### Shear modulus, minimum optical phonon frequency and elastic constant C44 of crystals that contain cadmium

Below are shear modulus, minimum optical phonon frequency and elastic constant C44 of 10 crystals that contain cadmium. None of the values is measured. They were computed in VASP with r2SCAN.

| crystal | structure | shear modulus (GPa) | min. optical phonon at Γ (cm⁻¹) | C44 (GPa) |
|---|---|---|---|---|
| Cd4TeSe3 | P3m1 | 14.5 | 24.7 | 12 |
| CdCuAgSiSe4 | I-4 | 19.9 | 35.4 | 27 |
| InCdAsTe | R3m | 20.2 | 34.7 | 17 |
| MgCd2Te2Se | P3m1 | 14.6 | 27.6 | 13 |
| TiCdCu2Se4 | I-42m | 17.1 | 49.7 | 20 |
| Be2Cd3Se4S | I-4m2 | 23.4 | 26.3 | 25 |
| TiCdN2 | I-42d | 49.4 | 108.0 | 68 |
| MgCd3Se2S2 | R3m | 16.8 | 28.8 | 14 |
| InCdPS | R3m | 25.9 | 48.0 | 22 |
| CdSiAs2 | I-42d | 34.8 | 51.1 | 48 |

No crystal here exceeds TiCdN2 in elastic constant C44, at 68 GPa. None falls below Cd4TeSe3, at 12 GPa. Sorting by shear modulus roughly sorts by elastic constant C44 too. The crystals with a higher shear modulus mostly show a higher elastic constant C44. InCdPS goes against this trend. Its shear modulus is higher than that of CdCuAgSiSe4, 25.9 GPa against 19.9 GPa. Yet its elastic constant C44 is lower, 22 GPa against 27 GPa. The 6 crystals that contain selenium have a mean elastic constant C44 of 18 GPa. The others average 39 GPa.

Whether each crystal can be made is not shown here. Some are purely hypothetical.